For 8 crystals of space group Fm-3m that contain titanium, we calculated the Debye temperature and elastic constant C12 with MACE-MPA-0, using MACE. The results are collected in the table below.

```
crystal     elastic Debye temperature (K)  C12 (GPa)
Ba2TiSiO6                          628.86        139
SrTi2SnO6                          608.92        119
Sr2TiNbO6                          580.37         97
Ba2ZrTiO6                          527.63         97
KHf2TiO6                           477.83         75
Mg7Ti                              350.23         38
Ba2ZrTiS6                          324.18         36
Ba2ZrTiSe6                         228.92         36
```

The Debye temperature and the elastic constant C12 broadly follow each other in this table: where one is higher, the other is mostly higher. Of all entries, Ba2TiSiO6 has the highest Debye temperature (628.86 K), while Ba2ZrTiSe6 has the lowest (228.92 K). For the 5 entries that contain oxygen, the Debye temperature averages 564.72 K. The remaining entries average 301.11 K.